# Calculated minimum direct gaps of crystals that contain sulfur

For 7 crystals that contain sulfur, the minimum direct gaps were calculated with r2SCAN+rVV10, using VASP. The results are given in the table below. All calculations used structures that had been relaxed beforehand with PBE. No calculation was needed for the mean atomic mass, since it follows from the formula.

\begin{tabular}{lrr}
\hline
crystal & mean atomic mass (u) & minimum direct gap (eV) \\
\hline
Cu2H2SO (Pm) & 29.53 & 0.24 \\
Hg2Pb2Se3S (Pm) & 135.57 & 0.73 \\
Cd2Pb2Se3S (Pm) & 113.52 & 0.88 \\
Zn2Pb2Se3S (Pm) & 101.77 & 0.97 \\
AgHgAsS3 (Cc) & 79.93 & 1.52 \\
AlInS3 (P6\_3/mmc) & 47.60 & 1.55 \\
MgCd3S4 (Amm2) & 61.22 & 1.88 \\
\hline
\end{tabular}

There is no clear connection between the minimum direct gap and the mean atomic mass of these crystals. The minimum direct gap ranges from 0.24 eV for Cu2H2SO to 1.88 eV for MgCd3S4.